**Crystals that contain tin, calculated volume per atom, density and formation energy**

This table holds calculated volume per atom, density and formation energy for 9 crystals that contain tin. The method was MACE-MPA-0, and the program was MACE 0.3.16. The mean atomic mass is not a calculated result. It follows from the formula.

| crystal | structure | volume per atom (Å³) | mean atomic mass (u) | density (g/cm³) | formation energy (eV/atom) |
|---|---|---|---|---|---|
| WSnS4 | I-4 | 31.8 | 72 | 3.8 | -0.341 |
| Hf3Sn3P5N3 | P-6 | 24.2 | 78 | 5.3 | -0.311 |
| Si16Ge2SnPb | Pm | 22.3 | 46 | 3.4 | 0.102 |
| Ni2SnBi | P-3m1 | 18.7 | 111 | 9.9 | -0.123 |
| Zr2Hf3SnO2 | C2 | 17.9 | 109 | 10.1 | -1.408 |
| SrZr2SnO6 | Amm2 | 15.0 | 48 | 5.4 | -2.957 |
| BaSrHfSnO6 | I-4 | 14.3 | 62 | 7.2 | -2.953 |
| Ni3Cu3Sn2 | Pm | 13.6 | 76 | 9.2 | -0.097 |
| Ni6PtSn | P4/mmm | 12.6 | 83 | 11.0 | -0.111 |

The volume per atom is largest for WSnS4 and smallest for Ni6PtSn. The two values are 31.8 Å³ and 12.6 Å³. In most cases, where the volume per atom is larger, the density is lower. Ni2SnBi goes against this. Its volume per atom is larger than that of SrZr2SnO6 (18.7 Å³ against 15.0 Å³). Yet its density is higher (9.9 g/cm³ against 5.4 g/cm³). Ni2SnBi is denser than SrZr2SnO6, although its volume per atom is larger. The reason is mass. The mean atomic mass of Ni2SnBi is 111 u. For SrZr2SnO6 it is 48 u. Density is mass over volume per atom. Group 1: the 3 crystals that contain nickel, mean volume per atom 15.0 Å³. Group 2: all others, mean volume per atom 20.9 Å³. Whether each crystal can be made is not known from these calculations. Some are paper structures only.